The table below lists the densities of states near the Fermi level of 9 crystals of four elements, as I calculated them with PBE in SIESTA 5.4.2. For the structures I relied on a prior relaxation with PBEsol. The column with the mean atomic mass is taken from the formula, not from the calculations.

```
crystal     structure  DOS within 0.2 eV of the Fermi level (states/eV per atom)  mean atomic mass (u)
MgZnAg2H6       Fm-3m                                                       0.04                    31
Ti2CdSiO6       P-3m1                                                       0.36                    33
CrMoCN          P-6m2                                                       0.37                    43
BaCaNb2O6      P4/mmm                                                       0.25                    46
Sr2GaAsN4        P4mm                                                       0.28                    47
Zr3Hf2C2N3       Immm                                                       0.25                    70
ZrHfNb2Si4       Pmmm                                                       0.50                    71
NbSnPb2O6        I4mm                                                       0.47                    72
GaCoAgSb       Pmn2_1                                                       0.40                    90
```

The density of states near the Fermi level of ZrHfNb2Si4, 0.50 states/eV per atom, is the highest in the table, and that of MgZnAg2H6, 0.04 states/eV per atom, is the lowest. Crystals with a higher mean atomic mass mostly have a higher density of states near the Fermi level as well. I note Zr3Hf2C2N3 and CrMoCN as one departure from the rule. The mean atomic mass of Zr3Hf2C2N3 (70 u) is higher than that of CrMoCN (43 u), and still its density of states near the Fermi level, 0.25 states/eV per atom, is lower than 0.37 states/eV per atom. For the crystals that contain niobium, 3 in all, the density of states near the Fermi level averages 0.41 states/eV per atom, while the others average 0.28 states/eV per atom.